### Computed maximum atomic spin moment, defect formation energy and density of states near the Fermi level for point defects in crystals that contain tellurium

The table lists the maximum atomic spin moment, defect formation energy and density of states near the Fermi level of 6 point defects in crystals that contain tellurium, all calculated with PBE in VASP 6.6.1.

| crystal | crystal structure | defect | max. spin moment of an atom (μB) | defect formation energy (eV) | DOS within 0.4 eV of the Fermi level (states/eV per atom) |
|---|---|---|---|---|---|
| FeTe2 | Pnnm | Te interstitial, cell of 25 atoms | 0.3 | 6.263 | 0.67 |
| MnTe | NiAs type | Te interstitial, cell of 37 atoms | 3.9 | 3.299 | 0.40 |
| Cr2TeSe | P-3m1 | Te vacancy, cell of 31 atoms | 3.8 | 2.665 | 0.57 |
| Zr6MnTe2 | P-62m | Mn-on-Te antisite, cell of 27 atoms | 3.2 | 2.656 | 1.01 |
| Fe2TeO6 | P4_2/mnm | F interstitial, cell of 37 atoms | 4.0 | 0.889 | 0.36 |
| MgTiSnTe4 | – | Sn-on-Mg antisite, sheet, cell of 28 atoms | 0.5 | 0.603 | 0.55 |

Among these crystals, the F interstitial in Fe2TeO6 has the largest maximum atomic spin moment, at 4.0 μB, while the Te interstitial in FeTe2 has the smallest, at 0.3 μB. Where the density of states near the Fermi level is higher, the maximum atomic spin moment is usually smaller. Compare the Te vacancy in Cr2TeSe and the Sn-on-Mg antisite in MgTiSnTe4. Although the density of states near the Fermi level of the Te vacancy in Cr2TeSe is higher (0.57 states/eV per atom against 0.55 states/eV per atom), its maximum atomic spin moment (3.8 μB) is larger than the 0.5 μB of the Sn-on-Mg antisite in MgTiSnTe4.